Below are the maximum zone-centre phonon frequency without LO shift, density, mean nearest-neighbour distance and band gap of 8 crystals of space group R-3. All values were calculated at the PBE level with SIESTA 5.4.2.

```
crystal    max. phonon at Γ, no LO shift (cm⁻¹)  density (g/cm³)  mean nearest-neighbour distance (Å)  band gap (eV)
Ir3RuO8                                   669.5            11.29                                2.007          0.000
HfMoH2O6                                 1257.7             6.72                                1.571          1.446
HfWH2O6                                  1266.8             8.26                                1.575          2.045
La2SnPbO6                                 556.5             6.89                                2.227          2.598
Li2TaNbO6                                 873.0             5.84                                2.002          2.700
LiNbO3                                    760.2             4.26                                1.954          3.834
LiSbF6                                    602.3             3.27                                1.996          3.961
KTaO3                                     762.8             5.69                                2.089          4.462
```

The highest maximum zone-centre phonon frequency without LO shift in the table belongs to HfWH2O6 (1266.8 cm⁻¹), and the lowest to La2SnPbO6 (556.5 cm⁻¹). There is a general tendency for the maximum zone-centre phonon frequency without LO shift to be lower in crystals whose mean nearest-neighbour distance is larger, with some departures. An exception is KTaO3: its mean nearest-neighbour distance (2.089 Å) is larger than that of LiSbF6 (1.996 Å), yet its maximum zone-centre phonon frequency without LO shift (762.8 cm⁻¹) is higher than that of LiSbF6 (602.3 cm⁻¹).